Exercise: band gaps of crystals that contain sulfur

The band gaps of 8 crystals that contain sulfur are given below. These values come from calculations with PBEsol+D3 in SIESTA. The crystal structures were relaxed beforehand with HSE06. The mean atomic masses require no calculation. They are taken from the formulas.

| crystal | mean atomic mass (u) | band gap (eV) |
|---|---|---|
| Al3GaAg4S8 (C2) | 52 | 1.8 |
| AgGaS2 (I-42d) | 60 | 1.2 |
| AlGaAg2S4 (I-4) | 55 | 1.6 |
| AlAgS2 (I-42d) | 50 | 2.1 |
| In2S3 (Cc) | 65 | 1.7 |
| AlGa3Ag4S8 (C2) | 58 | 1.4 |
| ZnS (P6_3mc) | 49 | 2.2 |
| In4CdP4S (R3m) | 73 | 0.6 |

For ZnS the band gap is 2.2 eV, the largest value in the table. For In4CdP4S it is 0.6 eV, the smallest value. Compare any two crystals in the table. In most cases, the one with the larger band gap has the lower mean atomic mass. An exception to the trend: In2S3 has a larger band gap than AlGa3Ag4S8 (1.7 eV against 1.4 eV), but a higher mean atomic mass (65 u against 58 u).